### Crystals that contain zirconium: calculated mean nearest-neighbour distance, minimum optical phonon frequency and maximum zone-centre phonon frequency without LO shift

We calculated the mean nearest-neighbour distance, minimum optical phonon frequency and maximum zone-centre phonon frequency without LO shift of 12 crystals that contain zirconium with PET-OMat-S as implemented in UPET, and the table that follows reports the values obtained. The mean atomic mass listed for each crystal follows from its formula alone and does not come from the calculations.

```
crystal       structure  mean nearest-neighbour distance (Å)  min. optical phonon at Γ (cm⁻¹)  mean atomic mass (u)  max. phonon at Γ, no LO shift (cm⁻¹)
ZrCo6Ge5Sn        P-6m2                               2.4752                           -107.0                    71                                   352
ZrHf3CN3            R3m                               2.2675                             85.9                    85                                   594
Zr3Hf2Ga          P-6m2                               3.0646                             40.6                   117                                   206
ZrTi2TaSi4           Pm                               2.5186                            135.4                    60                                   432
ZrNb2GeO8          Pmm2                               2.0182                           -120.6                    40                                   636
ZrMo2       cubic Laves                               2.8466                            164.8                    94                                   322
ZrNiSi2            Pmm2                               2.4587                            -49.7                    52                                   467
ZrTi4V2N7           R3m                               2.1213                             90.9                    34                                   587
ZrWO2               P-6                               2.1621                           -117.0                    77                                   497
Zr8C3N5            C2/m                               2.3083                            111.7                    52                                   598
Zr3Al             Pm-3n                               2.8508                            102.4                    75                                   239
ZrHfInC           P-6m2                               2.5053                             46.3                    99                                   578
```

As a rule, though not without exceptions, the crystals with a larger mean nearest-neighbour distance are those with a lower maximum zone-centre phonon frequency without LO shift. One pair that departs from this trend is Zr8C3N5 and ZrTi4V2N7. Although the mean nearest-neighbour distance of Zr8C3N5 is larger (2.3083 Å compared with 2.1213 Å), its maximum zone-centre phonon frequency without LO shift of 598 cm⁻¹ is higher than the 587 cm⁻¹ found for ZrTi4V2N7. Another exception is found when ZrHfInC is compared with ZrNiSi2. With 2.5053 Å against 2.4587 Å, ZrHfInC has the larger mean nearest-neighbour distance of the two, yet its maximum zone-centre phonon frequency without LO shift is higher, namely 578 cm⁻¹ as opposed to 467 cm⁻¹ for ZrNiSi2. The phonon frequencies are listed in the table below, and any negative value in it is to be read as an imaginary frequency. An imaginary frequency indicates that the structure, as computed, is not stable in this form.